**Table of elastic constant C44, Young's modulus and band gap for crystals that contain iron**

Listed below are 9 crystals that contain iron with their elastic constant C44, Young's modulus and band gap. These are calculated values, obtained with WC in SIESTA.

| crystal | structure | C44 (GPa) | Young's modulus (GPa) | band gap (eV) |
|---|---|---|---|---|
| FeAu3 | Cu3Au type | 12.92 | 26.7 | 0.0 |
| VFeSb | half-Heusler | 30.42 | 135.8 | 0.3 |
| Fe3Au | Cu3Au type | 101.40 | 148.4 | 0.0 |
| AlFeBi2O6 | R3 | 65.14 | 174.8 | 0.8 |
| CaFeO2 | P4/mmm | 59.52 | 202.4 | 0.0 |
| NbFeSb | half-Heusler | 66.67 | 217.3 | 0.5 |
| FeRh | CsCl type | 122.00 | 229.9 | 0.0 |
| TaFe3 | Fm-3m | 111.44 | 231.3 | 0.0 |
| TaFeSb | half-Heusler | 84.03 | 251.8 | 0.8 |

The Young's modulus and the elastic constant C44 tend to rise together: crystals with a higher Young's modulus mostly show a higher elastic constant C44. An exception can be seen in CaFeO2, whose Young's modulus (202.4 GPa) is higher than that of Fe3Au (148.4 GPa), while its elastic constant C44 (59.52 GPa) is lower than that of Fe3Au (101.40 GPa). The band gaps given here come from WC, which usually yields values smaller than measured ones.